### A survey of band gaps in crystals of four elements

For 8 crystals of four elements, the band gaps were calculated with vdW-DF-cx, using Quantum ESPRESSO 7.5. The results are collected in the table that follows. All structures entered the calculations already relaxed, the relaxation having been done with PBE+D3(BJ). The mean atomic mass in the table is not a result of the calculations. It follows directly from the chemical formula.

| crystal | structure | band gap (eV) | mean atomic mass (u) |
|---|---|---|---|
| Al4Te2SeS | P3m1 | 0.88 | 59 |
| ScBiTeSe2 | R3m | 0.63 | 108 |
| WMoSe2S2 | P-6m2 | 0.60 | 84 |
| AlB7P2N6 | Cm | 0.58 | 16 |
| ZrSnSe3S | P3m1 | 0.33 | 80 |
| TaMoSe2S2 | P3m1 | 0.00 | 83 |
| TiMoSe2S2 | P3m1 | 0.00 | 61 |
| AlPd3Bi2I2 | I-4m2 | 0.00 | 127 |

Although their mean atomic masses are almost equal (84 u for WMoSe2S2, 83 u for TaMoSe2S2), the two differ markedly in band gap, at 0.60 eV and 0.00 eV. In this table, the mean atomic mass and the band gap show no clear relation to each other.

A calculation of this type cannot establish that a crystal can be made, and some of those considered here are so far known only from theory.